### Calculated change in volume per atom and maximum gap near the Fermi level of point defects in crystals that contain tellurium

Calculations with PBE+D3 in CP2K 2026.2 gave the change in volume per atom and maximum gap near the Fermi level of 6 point defects in crystals that contain tellurium. The table below shows the results.

```
crystal   crystal structure                      defect  change in volume (%)  max. gap near the Fermi level (eV)
Sb2Te3                 R-3m                    7.14% Mg                  −1.0                                 0.2
Sb2Te2S                  P1  Bi-doped, cell of 30 atoms                   1.1                                 0.3
ZnSnTe2                 R3m  Cu-doped, cell of 28 atoms                  −1.7                                 0.3
CdTe            zinc blende  Sb-doped, cell of 32 atoms                  −0.2                                 0.6
ZnTe            zinc blende   I-doped, cell of 32 atoms                   1.8                                 1.1
Cs2TeCl6              Fm-3m  Ba-doped, cell of 36 atoms                  −3.7                                 2.5
```

Among these crystals, the maximum gap near the Fermi level is largest for Ba-doped Cs2TeCl6 and smallest for Sb2Te3 with 7.14% Mg. The values are 2.5 eV and 0.2 eV. The change in volume per atom does not follow the maximum gap near the Fermi level in any clear way here.